For 19 crystals of space group P1, we calculated the mean nearest-neighbour distance, formation energy and Young's modulus using PET-OMAD-S as implemented in UPET 0.3.1, and the results are collected here.

```
crystal	mean nearest-neighbour distance (Å)	formation energy (eV/atom)	Young's modulus (GPa)
Zn2SnPbSb2As2	2.56	0.019	50.6
GeSnBi2Te5	2.94	-0.162	44.2
Ge2SnPbBi4Te10	2.95	-0.166	41.8
AlIn4SbAsP3	2.50	-0.218	72.9
AlGaIn8As4P6	2.50	-0.235	76.5
InAgTeSe	2.78	-0.240	63.4
AlAgSiTe3Se	2.47	-0.256	47.1
Ta2NbW3C5	2.16	-0.316	430.8
Al5GaIn6As2P10	2.42	-0.347	87.2
Sr4Hf4Pb4BiAs	2.90	-0.376	56.8
Al5InAs3P3	2.40	-0.442	92.6
Al2CdTe2Se2	2.50	-0.542	46.9
K3NaH4S4	1.92	-0.733	7.3
Na6AsPSe4S4	2.45	-0.769	24.3
Nb8As7P	2.57	-0.784	199.6
Mg4SiGe2SnN8	1.89	-0.784	203.8
Ta3Nb3P2N4	2.26	-0.935	334.5
MgZn3Si4N8	1.82	-1.027	281.4
ScAl6GaN8	1.90	-1.377	244.9
```

Crystals with a higher formation energy tend to have a larger mean nearest-neighbour distance as well. The trend does not hold for Ta2NbW3C5 and Nb8As7P. Although Ta2NbW3C5 has the higher formation energy (-0.316 eV/atom versus -0.784 eV/atom), its mean nearest-neighbour distance of 2.16 Å is smaller than the 2.57 Å of Nb8As7P.

AlIn4SbAsP3 and Sr4Hf4Pb4BiAs do not follow the tendency either, since AlIn4SbAsP3 has the higher formation energy (-0.218 eV/atom vs. -0.376 eV/atom) while its mean nearest-neighbour distance is smaller than that of Sr4Hf4Pb4BiAs (2.50 Å vs. 2.90 Å). For Na6AsPSe4S4 and Mg4SiGe2SnN8, the formation energy is almost the same (-0.769 eV/atom and -0.784 eV/atom), while the mean nearest-neighbour distance differs markedly (2.45 Å and 1.89 Å). At the two ends of the formation energy range sit Zn2SnPbSb2As2, with 0.019 eV/atom, and ScAl6GaN8, with -1.377 eV/atom. For the 4 crystals that contain nitrogen, the formation energy averages -1.031 eV/atom. The other crystals average -0.371 eV/atom.